Listed are 9 crystals that contain strontium with their density and mean nearest-neighbour distance, as calculated with rigid-ion Morse in LAMMPS. Mean atomic masses follow from the chemical formulas and are not results of the calculations.

```
crystal                 density (g/cm³)  mean nearest-neighbour distance (Å)  mean atomic mass (u)
Sr2TiSi2O8 (P4bm)                 3.757                                 1.78                  31.3
SrZrO3 (I4/mcm)                   5.335                                 2.21                  45.4
SrZrO3 (Cmcm)                     5.352                                 2.20                  45.4
Ba2SrCaTi4O12 (I4/mmm)            5.311                                 2.12                  39.3
BaSrZr2O6 (Cmcm)                  5.760                                 2.24                  50.3
SrCaZrTiO6 (P4/n)                 4.750                                 2.09                  36.3
Ba4SrSn5O15 (P4/mmm)              7.014                                 2.22                  58.8
BaSrTiSnO6 (P4/mmm)               6.174                                 2.15                  48.8
Sr3ZnO4 (Pm-3m)                   5.204                                 2.50                  49.0
```

The mean nearest-neighbour distance and the mean atomic mass largely follow each other: a larger mean nearest-neighbour distance usually comes with a higher mean atomic mass. The trend does not hold for Sr3ZnO4 and Ba4SrSn5O15. With 2.50 Å against 2.22 Å, the mean nearest-neighbour distance of Sr3ZnO4 is larger, while its mean atomic mass, 49.0 u against 58.8 u, is lower. Of the crystals listed, Sr3ZnO4 has the largest mean nearest-neighbour distance (2.50 Å) and Sr2TiSi2O8 the smallest mean nearest-neighbour distance (1.78 Å).